## Table of shear modulus and formation energy for crystals of space group Fd-3m

Below are the shear modulus and formation energy of 11 crystals of space group Fd-3m. All values were calculated with PET-OMAD-S using UPET 0.3.1.

| crystal | shear modulus (GPa) | formation energy (eV/atom) |
|---|---|---|
| Ge2C | 57.35 | 0.821 |
| Ge3As4 | 13.02 | 0.205 |
| Ge3P4 | 21.49 | 0.198 |
| Ge3N4 | 157.08 | -0.151 |
| LiCd | 17.38 | -0.277 |
| LiGa | 25.96 | -0.343 |
| SnS2 | 29.33 | -0.437 |
| NbVC2 | 155.92 | -0.532 |
| Pb2SeS | 24.47 | -0.537 |
| Tl2BrCl | 7.03 | -0.919 |
| Si3N4 | 246.28 | -1.180 |

The highest formation energy in the table belongs to Ge2C (0.821 eV/atom), the lowest to Si3N4 (-1.180 eV/atom). Across the table, knowing the formation energy of a crystal says little about its shear modulus. Close in formation energy (-0.532 eV/atom and -0.537 eV/atom), NbVC2 and Pb2SeS are clearly apart in shear modulus (155.92 GPa and 24.47 GPa). Formation energy averages 0.268 eV/atom among the 4 crystals that contain germanium and -0.604 eV/atom among the others.